Calculated values of the elastic constant C12, Grüneisen parameter, elastic constant C44 and volume per atom are reported for 7 crystals of space group P-43m. All calculations were performed with UPET at the PET-OMAD-S level.

| crystal | C12 (GPa) | Grüneisen parameter at 300 K | C44 (GPa) | volume per atom (Å³) |
|---|---|---|---|---|
| Ga4SbP3 | 50.65 | 0.7 | 52.0 | 22.01 |
| Si7Sn | 60.11 | 0.4 | 52.1 | 21.56 |
| Al3InAs4 | 49.36 | 0.5 | 42.5 | 24.11 |
| Al4SbP3 | 55.70 | 0.5 | 47.5 | 22.38 |
| Si3Sn5 | 40.43 | 0.3 | 30.8 | 28.75 |
| Si3C5 | 117.78 | 0.9 | 279.7 | 9.13 |
| B4SbP3 | 84.66 | 0.7 | 129.2 | 12.92 |

- In most cases, the elastic constant C44 is higher where the Grüneisen parameter is larger.
- An exception is provided by Al3InAs4 and Si7Sn: Al3InAs4 has the larger Grüneisen parameter (0.5 against 0.4), yet its elastic constant C44 is lower (42.5 GPa against 52.1 GPa).
- In the series B4SbP3 0.7, Al4SbP3 0.5, Ga4SbP3 0.7, where a single element is replaced by the next member down its group, the Grüneisen parameter does not change monotonically.
- The Grüneisen parameters range from 0.3 for Si3Sn5 to 0.9 for Si3C5.